## Crystals of four elements: calculated effective electron mass, electronic permittivity and static permittivity

For 9 crystals of four elements, the effective electron mass, electronic permittivity and static permittivity were calculated with VASP 6.6.1 at the PBEsol level. The results are given in the table.

| crystal | structure | electron mass (mₑ) | electronic relative permittivity | static relative permittivity |
|---|---|---|---|---|
| RbKGeF6 | P3m1 | 0.6 | 2.1 | 7.83 |
| Cs2BrClO6 | Cm | 1.0 | 2.8 | 6.12 |
| RbKTc2O8 | I-4 | 2.4 | 2.8 | 5.78 |
| LuYP2O8 | I-4m2 | 0.5 | 3.4 | 9.03 |
| Li5AgSO2 | P4/mmm | 0.7 | 4.2 | 8.71 |
| CsKMgS2 | P-4m2 | 0.4 | 4.2 | 9.06 |
| Zr2GeSnO8 | I-4 | 0.6 | 5.1 | 32.43 |
| Ca2SiGeN4 | I-4 | 0.3 | 5.4 | 15.14 |
| ScAl3Ga2N6 | Cm | 0.3 | 5.5 | 10.04 |

A mean effective electron mass of 1.0 mₑ is obtained for the 5 crystals that contain oxygen, compared with 0.4 mₑ for the rest. A tendency is observed for the static permittivity to be lower where the effective electron mass is larger. Not every pair fits. For Zr2GeSnO8 the effective electron mass is 0.6 mₑ and the static permittivity is 32.43. For CsKMgS2 they are 0.4 mₑ and 9.06. The static permittivity of Zr2GeSnO8 is higher, although its effective electron mass is larger.